In this example, VASP 6.6.1 and PBEsol were used to calculate the bulk modulus, elastic constant C44 and basal-plane thermal expansion coefficient at 300 K for 13 crystals of space group P-3m1, and the results are collected in the table below.

| crystal | bulk modulus (GPa) | C44 (GPa) | basal-plane thermal expansion coefficient at 300 K (×10⁻⁶/K) |
|---|---|---|---|
| Cs2PdC2 | 33 | 4 | 36.02 |
| Rb2PdC2 | 35 | 5 | 36.37 |
| Rb2PtC2 | 40 | 5 | 34.54 |
| Sn3Te2S | 51 | 51 | 26.07 |
| Sn3TeSe2 | 53 | 50 | 22.09 |
| CdPb2S3 | 67 | 34 | 15.35 |
| SrZn2P2 | 71 | 34 | 11.12 |
| Si3Sn | 73 | 36 | 2.24 |
| CaMg2N2 | 108 | 93 | 8.43 |
| ZrHf2C3 | 248 | 196 | 5.36 |
| HfMoC2 | 280 | 126 | 3.96 |
| TiTaN2 | 312 | 215 | 8.73 |
| TaMoC2 | 336 | 234 | 8.11 |

As a general pattern, the elastic constant C44 tends to be higher where the bulk modulus is higher. Some crystals may not follow it. Looking closely, SrZn2P2 and Sn3Te2S do not fit the pattern. The bulk modulus is 71 GPa for SrZn2P2 and 51 GPa for Sn3Te2S, while the elastic constant C44 is 34 GPa for SrZn2P2 and 51 GPa for Sn3Te2S, so the elastic constant C44 of SrZn2P2 is lower. Among these crystals, TaMoC2 has the highest elastic constant C44 (234 GPa). The lowest value, 4 GPa, is found for Cs2PdC2.